# Mean nearest-neighbour distance and density for a set of crystals of three elements

The mean nearest-neighbour distance and density of 8 crystals of three elements are listed below. They were computed with UPET, using PET-OMAD-S. The mean atomic mass is not a result of the calculations. It follows from the formula.

| crystal | structure | mean nearest-neighbour distance (Å) | mean atomic mass (u) | density (g/cm³) |
|---|---|---|---|---|
| NaMg14Nb | P-6m2 | 3.0643 | 29 | 2.152 |
| TiZnSb2 | R3m | 2.6377 | 89 | 5.128 |
| AlInAs2 | Cm | 2.4979 | 73 | 4.767 |
| Na3BrO | Pm-3m | 2.4653 | 33 | 2.900 |
| Al2InP3 | I-4m2 | 2.4015 | 44 | 3.296 |
| V3GeN | Cmcm | 2.0857 | 48 | 6.903 |
| GaB5P6 | Cm | 1.9845 | 26 | 3.359 |
| ZrSiO4 | Pmma | 1.7257 | 31 | 2.204 |

Crystals with a higher mean atomic mass mostly have a higher density as well. There are exceptions. Na3BrO and GaB5P6 go against this tendency. The mean atomic mass of Na3BrO is higher, 33 u against 26 u. Yet its density is lower, 2.900 g/cm³ against 3.359 g/cm³. The lower density of Na3BrO comes from the room its atoms take up. The volume per atom is 18.88 Å³, against 12.75 Å³ for GaB5P6. The heavier atoms of Na3BrO do not offset this. At the top of the range in density stands V3GeN, with 6.903 g/cm³. At the bottom stands NaMg14Nb, with 2.152 g/cm³.